The elastic constant C13 and elastic constant C33 given here for 9 crystals of space group P-3m1 are calculated values, obtained with MACE-MPA-0 in MACE.

\begin{tabular}{lrr}
\hline
crystal & C13 (GPa) & C33 (GPa) \\
\hline
NaLiSn4O6 & 6.1 & 16.28 \\
RbK2Cr2AgO8 & 18.8 & 57.96 \\
Mg3AsP & 32.6 & 93.96 \\
Pb3SO2 & 61.8 & 97.65 \\
Hf5MoC4 & 64.9 & 296.66 \\
GaAg2BiO4 & 68.7 & 272.75 \\
ScGa2InO6 & 120.1 & 239.12 \\
LaYAl2O6 & 133.7 & 268.85 \\
ZnCu2O3 & 136.0 & 248.50 \\
\hline
\end{tabular}

In most cases, the elastic constant C13 is higher where the elastic constant C33 is higher. The tendency is not followed by Hf5MoC4 and ZnCu2O3. Although the elastic constant C33 of Hf5MoC4 is higher (296.66 GPa against 248.50 GPa), its elastic constant C13 is lower than that of ZnCu2O3 (64.9 GPa against 136.0 GPa). Among the crystals listed, Hf5MoC4 has the highest elastic constant C33, at 296.66 GPa, and NaLiSn4O6 the lowest, at 16.28 GPa. GaAg2BiO4 and LaYAl2O6 have nearly the same elastic constant C33 (272.75 GPa and 268.85 GPa), but clearly different values of elastic constant C13 (68.7 GPa and 133.7 GPa).